### Crystals of space group R3m: elastic constant C11, formation energy, elastic constant C12 and shear modulus

This section collects elastic constant C11, formation energy, elastic constant C12 and shear modulus for 7 crystals of space group R3m. The values are results of PET-OMat-S calculations carried out with UPET.

| crystal | C11 (GPa) | formation energy (eV/atom) | C12 (GPa) | shear modulus (GPa) |
|---|---|---|---|---|
| Co2NiPtSi8 | 214 | -0.42 | 108.8 | 47.4 |
| Ga4InSb3As2 | 90 | -0.18 | 29.1 | 28.3 |
| WMoC | 438 | -0.06 | 164.7 | 109.0 |
| FeNiPdPt | 299 | -0.04 | 130.9 | 70.1 |
| Co2Ni2Pt | 373 | 0.04 | 141.7 | 98.3 |
| Cu4Se3C4SN4 | 51 | 0.18 | 25.2 | 16.6 |
| VTlC2 | 183 | 0.98 | 111.3 | 43.5 |

The elastic constant C11 ranges from 51 GPa for Cu4Se3C4SN4 to 438 GPa for WMoC. The order of the crystals by shear modulus matches their order by elastic constant C11 exactly.